The ionisation energy, mean nearest-neighbour distance, electron affinity and band gap shown here for 16 single layers come from PBEsol calculations run in VASP 6.6.1.

```
crystal     ionisation energy (eV)  mean nearest-neighbour distance (Å)  electron affinity (eV)  band gap (eV)
AlB3N4                       5.660                                 1.50                    1.48          4.181
BiPN2F2                      5.359                                 1.68                    2.72          2.640
AlP                          5.411                                 2.26                    3.12          2.296
Al6TeSe5                     5.121                                 2.46                    3.24          1.883
Sn4S3O                       4.884                                 2.35                    3.43          1.455
Si3C5                        4.950                                 1.60                    3.55          1.403
SrPSe3                       5.843                                 2.38                    3.67          2.176
MgCdI3Cl                     6.160                                 2.79                    4.05          2.105
TaReS4                       5.721                                 2.39                    4.36          1.363
Y2Se3                        6.667                                 2.78                    4.72          1.943
HgGeCl6                      7.444                                 2.36                    4.93          2.512
ZrHf2Se4S2                   5.634                                 2.58                    5.14          0.494
HgGeBr6                      6.772                                 2.53                    5.31          1.465
HfSn3Se6S2                   6.068                                 2.64                    5.83          0.242
TiSn3S8                      6.387                                 2.51                    5.97          0.412
Zr2Sn2SeS7                   6.460                                 2.55                    6.22          0.236
```

The table shows a tendency for a larger electron affinity to go along with a higher ionisation energy. Si3C5 and AlB3N4 go against this tendency. The electron affinity of Si3C5 is larger (3.55 eV against 1.48 eV), but its ionisation energy is lower (4.950 eV against 5.660 eV). Similarly, the electron affinity of ZrHf2Se4S2 (5.14 eV) is larger than that of MgCdI3Cl (4.05 eV), and yet the ionisation energy of ZrHf2Se4S2, 5.634 eV, is lower than the 6.160 eV of MgCdI3Cl. Ionisation energy ranges from 4.884 eV for Sn4S3O to 7.444 eV for HgGeCl6.